Band gap and density for a set of crystals of space group P-4m2 that contain phosphorus

Here we compare 8 crystals of space group P-4m2 that contain phosphorus. For each one the table gives the band gap and density. The values come from PBE calculations in the unnamed code.

```
crystal,band gap (eV),density (g/cm³)
Al5P2,0.00,2.26
Sb2P3H,0.00,3.76
AsP2,0.00,2.98
Sc2AlP3,0.00,2.67
GaIn3P4,0.57,4.47
Ga2AsP,0.81,4.58
Ga4AsP3,1.16,4.30
Ga5InP6,1.24,4.13
```

The mean band gap is 0.94 eV for the 4 crystals that contain gallium and 0.00 eV for all others. As a rule, a larger band gap comes with a higher density. The rule is a tendency, not a law. An exception is Ga5InP6 against GaIn3P4. Its band gap is larger (1.24 eV against 0.57 eV), yet its density is lower (4.13 g/cm³ against 4.47 g/cm³).